### Densities of states near the Fermi level across crystals that contain gold

I ran SCAN calculations in GPAW for 13 crystals that contain gold. The table gives their densities of states near the Fermi level. I took structures that had already been relaxed with r2SCAN. The mean atomic mass is simply taken from the composition.

| crystal | DOS within 0.2 eV of the Fermi level (states/eV per atom) | mean atomic mass (u) |
|---|---|---|
| NaAuAs (P6_3/mmc) | 0.54 | 98 |
| In2Ni2Au (P3m1) | 0.50 | 109 |
| In2Cu2Au (P3m1) | 0.25 | 111 |
| GaAuTeSe (P4mm) | 0.43 | 118 |
| GaAuPd2Sn (P3m1) | 0.37 | 120 |
| AgAuPd2Sn (P3m1) | 0.43 | 127 |
| In2AuPd2 (P3m1) | 0.37 | 128 |
| InAuPd2Sn (P3m1) | 0.39 | 129 |
| AuPd2SnSb (P3m1) | 0.37 | 130 |
| In2Ag2Au3Sn3 (Pm) | 0.38 | 139 |
| In2Ag2Au3Sb3 (Pm) | 0.32 | 140 |
| AgAu2Sn (P4/mmm) | 0.27 | 155 |
| LaAu2 (P6/mmm) | 0.69 | 178 |

The density of states near the Fermi level of LaAu2 is the highest here, 0.69 states/eV per atom. The density of states near the Fermi level of In2Cu2Au is the lowest, 0.25 states/eV per atom. Knowing the mean atomic mass of a crystal here tells you little about its density of states near the Fermi level. Similar mean atomic mass doesn't mean similar density of states near the Fermi level here. In2Ni2Au and In2Cu2Au have 109 u and 111 u for the first, and 0.50 states/eV per atom and 0.25 states/eV per atom for the second.